Calculated band gaps of crystals of space group C2/m

Here we collect calculated band gaps for 13 crystals of space group C2/m. The calculations used LDA and were run in GPAW. All structures used here were first relaxed with PBEsol. The mean atomic mass in the table is not a result of the calculations. It follows directly from the formula.

```
crystal       band gap (eV)  mean atomic mass (u)
CoWMo2                  0.0                 108.7
LiTa2AgTe6              0.0                 124.2
Nb2S5                   0.0                  49.4
Zn13Co                  0.0                  64.9
Pb2TeS                  0.4                 143.5
Ca3Nb4Pb3S16            1.3                  62.6
Ba3Nb4Pb3S16            1.4                  73.8
Sr3Nb4Pb3S16            1.5                  68.0
GaInO3                  1.6                  46.5
SiGe3O8                 2.0                  31.2
MgAs2O6                 2.2                  30.0
Ga4GeO8                 2.2                  36.9
Li2CO3                  4.3                  12.3
```

The series Ca3Nb4Pb3S16 1.3 eV, Sr3Nb4Pb3S16 1.5 eV, Ba3Nb4Pb3S16 1.4 eV replaces one element by the next one down its group each time. The band gap does not follow a steady trend along it. Crystals with a larger band gap mostly have a lower mean atomic mass, though this is a tendency and not a strict rule. Ba3Nb4Pb3S16 and Nb2S5 go against this trend. Ba3Nb4Pb3S16 has the larger band gap of the two (1.4 eV against 0.0 eV), yet its mean atomic mass (73.8 u) is higher than that of Nb2S5 (49.4 u).